## Computed maximum atomic spin moment, maximum shift of a host atom and outward shift of the neighbours of chromium vacancies in crystals that contain oxygen

Using VASP 6.6.1 with r2SCAN, we calculated the maximum atomic spin moment, maximum shift of a host atom and outward shift of the neighbours of 7 chromium vacancies in crystals that contain oxygen, and the results are collected in the table.

```
crystal  crystal structure                        defect  max. spin moment of an atom (μB)  max. shift of a host atom (Å)  mean outward shift of neighbours (Å)
ZnCr2O4           I4_1/amd  Cr vacancy, cell of 27 atoms                               2.8                           0.23                                  0.17
MgCr2O4           I4_1/amd  Cr vacancy, cell of 27 atoms                               2.8                           0.25                                  0.17
CrGaO3                 R3c  Cr vacancy, cell of 39 atoms                               2.9                           0.20                                  0.15
NaCrO2                R-3m  Cr vacancy, cell of 27 atoms                               2.6                           0.24                                  0.22
CrFeO3                 R-3  Cr vacancy, cell of 39 atoms                               4.0                           0.21                                  0.16
CrO2              P4_2/mnm  Cr vacancy, cell of 23 atoms                               2.1                           0.22                                  0.16
Cr2CoO4             spinel  Cr vacancy, cell of 27 atoms                               2.8                           0.22                                  0.19
```

Outward shift of the neighbours and maximum shift of a host atom tend to rise together here: where the outward shift of the neighbours is larger, the maximum shift of a host atom is usually larger too. For the Cr vacancy in Cr2CoO4 (outward shift of the neighbours 0.19 Å, maximum shift of a host atom 0.22 Å) and the Cr vacancy in ZnCr2O4 (outward shift of the neighbours 0.17 Å, maximum shift of a host atom 0.23 Å), the tendency fails: the larger outward shift of the neighbours belongs to the Cr vacancy in Cr2CoO4, yet its maximum shift of a host atom is smaller.